I ran SevenNet-l3i5 calculations in SevenNet on 18 crystals of space group P6_3/mmc, and the table below collects their mean nearest-neighbour distance and density. The column for mean atomic mass is derived from each formula, not computed.

| crystal | mean atomic mass (u) | mean nearest-neighbour distance (Å) | density (g/cm³) |
|---|---|---|---|
| Cs3CuO | 95.7 | 3.07 | 4.0 |
| Ti3Sn | 65.6 | 2.92 | 6.1 |
| NbRu3 | 99.0 | 2.72 | 11.0 |
| Cd5Cu2 | 98.4 | 2.70 | 8.6 |
| CoRu2 | 87.0 | 2.62 | 11.0 |
| Pd2Ge | 95.2 | 2.62 | 10.3 |
| AgCl | 71.7 | 2.61 | 4.5 |
| CaNi2Si | 46.4 | 2.47 | 4.6 |
| Fe2W | 98.5 | 2.44 | 13.4 |
| Zr2CS | 56.6 | 2.42 | 6.0 |
| Co2Si | 48.7 | 2.32 | 7.5 |
| Ti2GeC | 45.1 | 2.28 | 5.6 |
| BaZrO3 | 55.3 | 2.26 | 5.7 |
| AgBiO2 | 87.2 | 2.17 | 7.6 |
| Zr3Al3C5 | 37.7 | 2.15 | 5.1 |
| Hf3Al3C5 | 61.5 | 2.14 | 8.5 |
| Zn2GaInO5 | 43.9 | 2.00 | 6.0 |
| AlInO3 | 38.0 | 1.96 | 5.6 |

I find the largest mean nearest-neighbour distance for Cs3CuO (3.07 Å) and the smallest for AlInO3 (1.96 Å). On the whole, the mean atomic mass follows the mean nearest-neighbour distance: a larger mean nearest-neighbour distance mostly comes with a higher mean atomic mass. I note an exception in Ti3Sn and Fe2W. The mean nearest-neighbour distance is 2.92 Å for Ti3Sn and 2.44 Å for Fe2W, and the mean atomic mass is 65.6 u and 98.5 u, so the mean atomic mass of Ti3Sn is lower.